We calculated the mean nearest-neighbour distance, density of states near the Fermi level and work function of 8 films that contain tungsten with PBEsol. The calculations used VASP. The table gives the results.

\begin{tabular}{lrrrrr}
\hline
crystal & crystal structure & film & mean nearest-neighbour distance (Å) & DOS within 0.2 eV of the Fermi level (states/eV per atom) & work function (eV) \\
\hline
WMo(010) & – & 9 Å, Mo at the surface & 2.655 & 0.8 & 4.8 \\
TaW2Mo(010) & Cmm2 & 6.8 Å & 2.703 & 0.9 & 4.8 \\
W5Si5Ge3Sn2(100) & – & 8 Å, Sn at the surface & 2.592 & 0.5 & 4.6 \\
ZrWTe8(100) & P422 & 19.4 Å & 2.841 & 0.5 & 4.9 \\
NiW(110) & P4/mmm & 9.4 Å & 2.548 & 0.9 & 4.5 \\
WMoN2(11-20) & P3m1 & 7.3 Å & 1.978 & 0.5 & 4.2 \\
WMo2Si6(010) & Immm & 7.8 Å & 2.525 & 0.5 & 4.5 \\
VW2(001) & Fmmm & 19.5 Å & 2.601 & 0.6 & 4.9 \\
\hline
\end{tabular}

Crystals with a larger work function tend to have a larger mean nearest-neighbour distance. VW2(001) and TaW2Mo(010) go against this trend. The work function of VW2(001) is larger (4.9 eV against 4.8 eV). Yet its mean nearest-neighbour distance is smaller: 2.601 Å against 2.703 Å. For mean nearest-neighbour distance, ZrWTe8(100) stands at the top with 2.841 Å. WMoN2(11-20) stands at the bottom with 1.978 Å.